Crystals of space group P-4m2: elastic constant C13, elastic constant C12 and Debye temperature

Here are 7 crystals of space group P-4m2 with their elastic constant C13, elastic constant C12 and Debye temperature. Every value comes from a PET-OMat-S+D3(BJ) calculation in UPET.

```
crystal     C13 (GPa)  C12 (GPa)  elastic Debye temperature (K)
ZrTiCo2P2       113.9     117.66                         559.22
ZrTiCo2As2       94.9     100.39                         472.78
ZrTiCo2Sb2       75.2     111.28                         410.36
ZrTiCo2Bi2       67.1     105.67                         326.56
AlInP2           60.5      35.40                         367.99
Ga4Sb2AsP        42.5      22.06                         293.40
Ga3InSb4         37.0      21.31                         226.65
```

On the whole, the crystals with a higher elastic constant C13 are also the ones with a higher Debye temperature. ZrTiCo2Bi2 breaks this: its elastic constant C13 is higher than that of AlInP2, 67.1 GPa against 60.5 GPa, yet its Debye temperature is lower, 326.56 K against 367.99 K.

Calculations like these do not tell us whether all of these crystals can actually be made. Some of them exist only on paper.